# Mean nearest-neighbour distance, work function and density of states near the Fermi level in a set of films with (110) faces

Using PBE in Quantum ESPRESSO 7.5, the mean nearest-neighbour distance, work function and density of states near the Fermi level were calculated for 7 films with (110) faces, and these values make up the table below.

| crystal | crystal structure | film | mean nearest-neighbour distance (Å) | work function (eV) | DOS within 0.2 eV of the Fermi level (states/eV per atom) |
|---|---|---|---|---|---|
| Hf5CN4(110) | I4/m | 10.2 Å | 2.180 | 2.74 | 0.34 |
| MnAlCoCu(110) | P4mm | 8.3 Å | 2.474 | 4.58 | 0.57 |
| WSi2(110) | I4/mmm | 9.1 Å | 2.535 | 4.33 | 0.50 |
| IrRu(110) | P4/mmm | 3.8 Å | 2.564 | 5.26 | 1.90 |
| TiRu(110) | – | 9 Å, Ti at the surface | 2.600 | 4.55 | 0.73 |
| TaAlRu2(110) | P4/mmm | 6.6 Å | 2.612 | 4.66 | 0.77 |
| ZrMnInAu(110) | P4mm | 7.4 Å | 2.827 | 4.13 | 0.89 |

The density of states near the Fermi level and the mean nearest-neighbour distance appear to be linked, since a higher density of states near the Fermi level generally comes with a larger mean nearest-neighbour distance in this set. When IrRu(110) and TaAlRu2(110) are compared, the tendency is reversed: IrRu(110) has the higher density of states near the Fermi level, 1.90 states/eV per atom against 0.77 states/eV per atom, yet its mean nearest-neighbour distance is smaller, 2.564 Å against 2.612 Å. The mean nearest-neighbour distance ranges from 2.180 Å for Hf5CN4(110), which has the smallest mean nearest-neighbour distance, up to 2.827 Å for ZrMnInAu(110), which has the largest mean nearest-neighbour distance.